Computed Young's modulus, elastic constant C12 and elastic constant C11 across crystals that contain tantalum

Calculations with SevenNet-0 in SevenNet give the Young's modulus, elastic constant C12 and elastic constant C11 shown here. The set holds 11 crystals that contain tantalum.

| crystal | Young's modulus (GPa) | C12 (GPa) | C11 (GPa) |
|---|---|---|---|
| ScTaC2 (R-3m) | 313.5 | 154.3 | 394.51 |
| Ta2NbN3 (P-6) | 213.8 | 251.3 | 341.41 |
| TaCo6W (P4/mmm) | 199.8 | 226.7 | 330.13 |
| TaVCN (R-3m) | 164.1 | 228.6 | 320.37 |
| TaV2Co6Ni3 (R-3m) | 169.9 | 206.8 | 317.90 |
| BaTaO3 (cubic perovskite) | 203.4 | 97.7 | 312.51 |
| Ta5RuW4 (P4/mmm) | 118.0 | 226.5 | 303.70 |
| LiTaO3 (R-3c) | 215.9 | 62.9 | 256.09 |
| Ta3Cu2 (I4/mmm) | 69.7 | 193.2 | 211.84 |
| Ta7In (Im-3m) | 47.9 | 173.7 | 202.18 |
| Ta2Cu3Ag (P3m1) | 65.9 | 162.9 | 177.49 |

ScTaC2 has the highest Young's modulus in the table, at 313.5 GPa. Ta7In has the lowest Young's modulus, at 47.9 GPa. As a rule, a higher Young's modulus goes with a higher elastic constant C11. Some crystals may not follow it. Not every crystal fits. LiTaO3 has a higher Young's modulus than TaVCN (215.9 GPa against 164.1 GPa), but a lower elastic constant C11 (256.09 GPa against 320.37 GPa).